**Calculated bulk modulus and minimum optical phonon frequency of crystals that contain aluminium**

Listed here are 8 crystals that contain aluminium with their bulk modulus and minimum optical phonon frequency. All values were calculated with PET-MAD-S 1.6 in UPET.

```
crystal             bulk modulus (GPa)  min. optical phonon at Γ (cm⁻¹)
Al3Mo2 (I4/mmm)                  141.9                              144
Ta3Al2C5 (C2/m)                  276.6                              141
Al6Ag (R-3)                       91.8                              126
Sc2AlN3 (C2/m)                   208.2                              114
AlWN2 (P6_3/mmc)                 321.1                               88
Ti3V3Al2C4 (P-3m1)               156.2                               83
Sc3Al2InN6 (P3m1)                159.7                               68
AlGa5As6 (R3)                     65.6                               65
```

The minimum optical phonon frequency ranges from 65 cm⁻¹ for AlGa5As6 to 144 cm⁻¹ for Al3Mo2. No clear connection between bulk modulus and minimum optical phonon frequency appears in these data.